Using Quantum ESPRESSO at the PBE level, we have calculated the change in volume per atom and distance to the site's neighbours of 12 germanium-doped crystals, and the table below sets them side by side.

| crystal | crystal structure | defect | change in volume (%) | mean distance to neighbours (Å) |
|---|---|---|---|---|
| In | fcc | Ge-doped, cell of 27 atoms | −1.063 | 3.3078 |
| InSb | zinc blende | Ge-doped, cell of 32 atoms | −1.285 | 2.6839 |
| ScNiSb | half-Heusler | Ge-doped, cell of 24 atoms | −1.207 | 2.6000 |
| GaIn3As2P2 | P-4m2 | Ge-doped, cell of 32 atoms | 0.871 | 2.5559 |
| Al5As4P | R3m | Ge-doped, cell of 40 atoms | 0.896 | 2.4910 |
| AlP | wurtzite | Ge-doped, cell of 36 atoms | 0.917 | 2.4639 |
| ScAl2InN4 | Pm | Ge-doped, cell of 32 atoms | 4.946 | 2.4472 |
| Al2PN | R3m | Ge-doped, cell of 28 atoms | −0.282 | 2.3695 |
| AlIn3N4 | P3m1 | Ge-doped, cell of 32 atoms | 1.149 | 2.0429 |
| Al2InN3 | P3m1 | Ge-doped, cell of 36 atoms | 1.253 | 1.9413 |
| Si3N4 | P6_3/m | Ge-doped, cell of 28 atoms | 1.502 | 1.8370 |
| ScBO3 | R-3c | Ge-doped, cell of 40 atoms | 2.266 | 1.8139 |

The change in volume per atom ranges from −1.285 % for Ge-doped InSb up to 4.946 % for Ge-doped ScAl2InN4. We can see a general tendency here: where the change in volume per atom is larger, the distance to the site's neighbours is mostly smaller.

Ge-doped ScAl2InN4 is one case that doesn't fit. Its change in volume per atom of 4.946 % is larger than the 1.253 % of Ge-doped Al2InN3. Its distance to the site's neighbours of 2.4472 Å is larger than the 1.9413 Å of Ge-doped Al2InN3. A further exception appears when we compare Ge-doped Al5As4P with Ge-doped Al2PN. Although Ge-doped Al5As4P has a larger change in volume per atom than Ge-doped Al2PN, 0.896 % as opposed to −0.282 %, its distance to the site's neighbours is larger, at 2.4910 Å compared with 2.3695 Å. If we separate out the 3 crystals that contain scandium, their mean change in volume per atom comes to 2.002 %, compared with 0.440 % for the others.